**Mean nearest-neighbour distance, band gap and surface energy of films with (11-20) faces**

This table gives 13 films with (11-20) faces with their mean nearest-neighbour distance, band gap and surface energy, calculated in VASP 6.6.1 with LDA.

| crystal | crystal structure | film | mean nearest-neighbour distance (Å) | band gap (eV) | surface energy (J/m²) |
|---|---|---|---|---|---|
| Hg2TeSe(11-20) | P3m1 | 8.9 Å | 2.631 | 0.721 | 0.2 |
| K2BrCl(11-20) | R-3m | 4.4 Å | 2.945 | 4.280 | 0.3 |
| GaInBiAs(11-20) | P3m1 | 4.3 Å | 2.502 | 1.321 | 0.4 |
| Al3BAs4(11-20) | R3m | 3.8 Å | 2.229 | 1.490 | 0.6 |
| In3AsP2(11-20) | P3m1 | 8.3 Å | 2.521 | 1.094 | 0.7 |
| Al5Ni2(11-20) | R-3m | 7.0 Å | 2.406 | 0.000 | 1.5 |
| ZnCu(11-20) | R-3m | 3.9 Å | 2.467 | 0.000 | 1.7 |
| InAlN2(11-20) | P3m1 | 4.9 Å | 1.890 | 0.712 | 1.8 |
| AlIr(11-20) | R-3m | 5.6 Å | 2.509 | 0.000 | 2.4 |
| MgB2(11-20) | P6/mmm | 9.1 Å | 1.913 | 0.000 | 2.7 |
| ZrTiN2(11-20) | R-3m | 6.2 Å | 2.026 | 0.000 | 3.1 |
| NbAlN2(11-20) | R-3m | 4.3 Å | 2.028 | 0.000 | 3.2 |
| HfNbCN(11-20) | R3m | 4.7 Å | 2.139 | 0.000 | 3.5 |

- Mean nearest-neighbour distance is largest for K2BrCl(11-20) (2.945 Å) and smallest for InAlN2(11-20) (1.890 Å).
- Mean nearest-neighbour distance tends to be smaller where surface energy is higher.
- One exception: the surface energy of AlIr(11-20) is higher than that of Al3BAs4(11-20), 2.4 J/m² against 0.6 J/m², yet its mean nearest-neighbour distance, 2.509 Å, is larger than 2.229 Å.